The following table gives calculated values for the substitution energy and maximum gap near the Fermi level of 11 zirconium-doped crystals. All values come from r2SCAN calculations performed in VASP 6.6.1.

| crystal | crystal structure | defect | substitution energy (eV) | max. gap near the Fermi level (eV) |
|---|---|---|---|---|
| CaF2 | fluorite | Zr-doped, cell of 24 atoms | 4.0 | 6.8 |
| Al2O3 | Pbcn | Zr-doped, cell of 40 atoms | 2.2 | 5.1 |
| La2O3 | P-3m1 | Zr-doped, cell of 30 atoms | 2.2 | 4.1 |
| In2Si2O7 | C2/m | Zr-doped, cell of 44 atoms | −3.4 | 3.6 |
| ScBiO3 | R3c | Zr-doped, cell of 30 atoms | 1.5 | 3.4 |
| TaNO | P2_1/c | Zr-doped, cell of 24 atoms | 0.5 | 2.3 |
| InAlN2 | I-42d | Zr-doped, cell of 32 atoms | −2.0 | 2.0 |
| In2O3 | R-3c | Zr-doped, cell of 30 atoms | −4.1 | 1.8 |
| Mg2TaN3 | C2/m | Zr-doped, cell of 36 atoms | 0.8 | 1.7 |
| K2NbBiO6 | Fm-3m | Zr-doped, cell of 40 atoms | −7.3 | 0.7 |
| YN | rock salt | Zr-doped, cell of 54 atoms | −0.3 | 0.6 |

The maximum gap near the Fermi level ranges from 0.6 eV for Zr-doped YN to 6.8 eV for Zr-doped CaF2. As a rule, those crystals whose substitution energy is higher also have a maximum gap near the Fermi level that is larger. Not every pair follows the trend. Zr-doped Mg2TaN3, whose substitution energy is higher than that of Zr-doped In2Si2O7 (0.8 eV versus −3.4 eV), has a maximum gap near the Fermi level of 1.7 eV, which is smaller than the 3.6 eV found for Zr-doped In2Si2O7. A further counterexample is provided by Zr-doped YN and Zr-doped In2O3. Although the substitution energy of Zr-doped YN is higher (−0.3 eV against −4.1 eV), its maximum gap near the Fermi level is smaller, at 0.6 eV as opposed to 1.8 eV for Zr-doped In2O3. Only neutral defects are treated, and the energies assume that atoms are exchanged with the pure elements.